Calculated values of minimum direct gaps for 13 crystals that contain phosphorus follow. Method: revPBE, program: Quantum ESPRESSO. The crystal structures had been relaxed with PBEsol before these calculations. The column of mean atomic mass was taken from the formulas, not computed. Not all of these crystals need be possible to make. Calculations like these cannot tell, and some of the crystals exist only on paper.

| crystal | structure | minimum direct gap (eV) | mean atomic mass (u) |
|---|---|---|---|
| ZnSnAsP | I2_12_12_1 | 0.5 | 72.50 |
| PbPTe3 | P2_1/c | 0.7 | 124.19 |
| InP | wurtzite | 0.8 | 72.90 |
| Zn2PI | R3m | 1.0 | 72.16 |
| B3P2N | Imm2 | 1.1 | 18.06 |
| B2PN | R3m | 1.4 | 16.65 |
| AlIn2P3 | Imm2 | 1.4 | 58.26 |
| AlGa2AsP2 | I-4m2 | 1.5 | 50.55 |
| Al2GaAs2P | P3m1 | 1.5 | 50.75 |
| Al2AsP | R3m | 2.2 | 39.96 |
| Al4AsP3 | R3m | 2.3 | 34.47 |
| Sn2P2O7 | P2_1/c | 3.5 | 37.40 |
| B6PN5 | R3 | 4.0 | 13.82 |

Crystals with a higher mean atomic mass mostly have a smaller minimum direct gap. AlGa2AsP2 and B3P2N go against this: AlGa2AsP2 has the higher mean atomic mass (50.55 u against 18.06 u), yet its minimum direct gap is larger, 1.5 eV against 1.1 eV. Al2AsP is another exception. Its mean atomic mass is higher than that of B2PN (39.96 u against 16.65 u), yet its minimum direct gap is larger than that of B2PN (2.2 eV against 1.4 eV). Of all entries, B6PN5 reaches the largest minimum direct gap (4.0 eV), while ZnSnAsP has the smallest (0.5 eV).